Results for point defects in crystals that contain germanium: gap between filled and empty levels, defect formation energy, maximum shift of a host atom and outward shift of the neighbours

The table below lists gap between filled and empty levels, defect formation energy, maximum shift of a host atom and outward shift of the neighbours for 10 point defects in crystals that contain germanium, all calculated with PBEsol in GPAW.

| crystal | crystal structure | defect | gap between filled and empty levels (eV) | defect formation energy (eV) | max. shift of a host atom (Å) | mean outward shift of neighbours (Å) |
|---|---|---|---|---|---|---|
| SiGe | Pmma | Ge-on-Si antisite, −1.2% biaxial strain in the (100) plane, cell of 32 atoms | 0.259 | -0.014 | 0.04 | 0.039 |
| Ge3Sn | P6_3mc | Sn vacancy, cell of 31 atoms | 0.000 | 2.037 | 0.58 | -0.526 |
| Si4Ge5Sn | Imm2 | Sn-on-Ge antisite (site 5 of 5), cell of 30 atoms | 0.197 | 0.259 | 0.14 | 0.127 |
| Si2Ge | P-3m1 | Si-on-Ge antisite, +1% biaxial strain in the (0001) plane, cell of 24 atoms | 0.450 | 0.058 | 0.04 | -0.034 |
| SiGe7Sn4 | P3m1 | Sn vacancy (site 3 of 4), cell of 35 atoms | 0.000 | 1.927 | 0.66 | -0.622 |
| GeSnO4 | Cmmm | Sn-on-Ge antisite, cell of 24 atoms | 1.314 | 0.061 | 0.12 | 0.103 |
| Si7Ge | R3m | Si vacancy (site 3 of 7), cell of 31 atoms | 0.000 | 2.422 | 0.31 | -0.167 |
| Si15Ge | Amm2 | Si vacancy (site 3 of 11), cell of 31 atoms | 0.000 | 3.333 | 0.25 | -0.227 |
| SiGeSn2C4 | P-4m2 | Si-on-Ge antisite, cell of 32 atoms | 1.158 | -1.125 | 0.08 | -0.075 |
| Ge | P6_3/mmc | Ge vacancy (site 1 of 2), cell of 31 atoms | 0.000 | 2.145 | 0.49 | -0.316 |

Sorting by gap between filled and empty levels mostly sorts by defect formation energy in reverse: crystals with a larger gap between filled and empty levels generally show a lower defect formation energy. The Sn-on-Ge antisite in GeSnO4 and the Ge-on-Si antisite in SiGe are a case where it does not hold. The Sn-on-Ge antisite in GeSnO4 has 1.314 eV for gap between filled and empty levels and the Ge-on-Si antisite in SiGe has 0.259 eV, yet the defect formation energy of the Sn-on-Ge antisite in GeSnO4 is higher, at 0.061 eV against -0.014 eV. Defect energies are for neutral defects, with atoms exchanged with the pure elements.